The table holds outward shift of the neighbours and maximum shift of a host atom for 11 point defects in crystals that contain zirconium. The values come from PET-OMAD-S calculations run in UPET.

\begin{tabular}{lrrrr}
\hline
crystal & crystal structure & defect & mean outward shift of neighbours (Å) & max. shift of a host atom (Å) \\
\hline
Zr3CN & R3c & N vacancy, cell of 29 atoms & 0.08 & 0.09 \\
ZrN & rock salt & Zr vacancy, cell of 53 atoms & 0.07 & 0.07 \\
Zr2HfN3 & P-3m1 & N vacancy (next to 6 Zr), cell of 23 atoms & 0.05 & 0.05 \\
ZrTi5N6 & P-3m1 & N vacancy (site 1 of 3), cell of 47 atoms & 0.05 & 0.07 \\
YZrCl2 & – & Zr vacancy, sheet, cell of 35 atoms & 0.05 & 0.12 \\
Zr2HfTiN4 & P4/mmm & Hf-on-Ti antisite, cell of 32 atoms & 0.01 & 0.02 \\
Zr2Hf2C3N & R-3m & N-on-C antisite (next to 3 Hf and 3 Zr), cell of 32 atoms & 0.01 & 0.03 \\
Zr3Au & Pm-3n & Au-on-Zr antisite, cell of 32 atoms & -0.01 & 0.05 \\
ZrAl3 & I4/mmm & Al-on-Zr antisite, cell of 40 atoms & -0.03 & 0.08 \\
ZrTaC2 & R-3m & Ta-on-Zr antisite, cell of 28 atoms & -0.05 & 0.05 \\
ZrHfO4 & P-4m2 & O vacancy (next to 2 Zr), cell of 23 atoms & -0.06 & 0.08 \\
\hline
\end{tabular}

The largest maximum shift of a host atom in the table belongs to the Zr vacancy in YZrCl2 (0.12 Å), the smallest to the Hf-on-Ti antisite in Zr2HfTiN4 (0.02 Å). Maximum shift of a host atom does not follow outward shift of the neighbours in any clear way across these crystals. For the 4 crystals that contain hafnium, the mean maximum shift of a host atom is 0.04 Å, against 0.08 Å for the others.